**Computed maximum zone-centre phonon frequency without LO shift and Young's modulus of crystals of space group P6_3/mmc**

The maximum zone-centre phonon frequency without LO shift and Young's modulus shown here were obtained from PET-MAD-S 1.6+D3(BJ) calculations in UPET 0.3.1 for 7 crystals of space group P6_3/mmc.

| crystal | max. phonon at Γ, no LO shift (cm⁻¹) | Young's modulus (GPa) |
|---|---|---|
| NaHgSb | 148.1 | 37.2 |
| CsHgSb | 136.1 | 37.3 |
| WSe2 | 312.9 | 60.5 |
| WS2 | 424.6 | 113.4 |
| ScN | 509.2 | 176.9 |
| ZnMoN2 | 751.9 | 353.3 |
| CaMoN2 | 747.5 | 388.4 |

Of all the crystals in the table, ZnMoN2 had the highest maximum zone-centre phonon frequency without LO shift (751.9 cm⁻¹), and CsHgSb had the lowest maximum zone-centre phonon frequency without LO shift (136.1 cm⁻¹). When the crystals were compared, those with a higher Young's modulus mostly also had a higher maximum zone-centre phonon frequency without LO shift. The trend was broken by CsHgSb and NaHgSb: although the Young's modulus of CsHgSb (37.3 GPa) was higher than that of NaHgSb (37.2 GPa), its maximum zone-centre phonon frequency without LO shift (136.1 cm⁻¹) was lower than that of NaHgSb (148.1 cm⁻¹). The 3 crystals that contain nitrogen had a mean maximum zone-centre phonon frequency without LO shift of 669.5 cm⁻¹, while the mean for the remaining crystals was 255.4 cm⁻¹.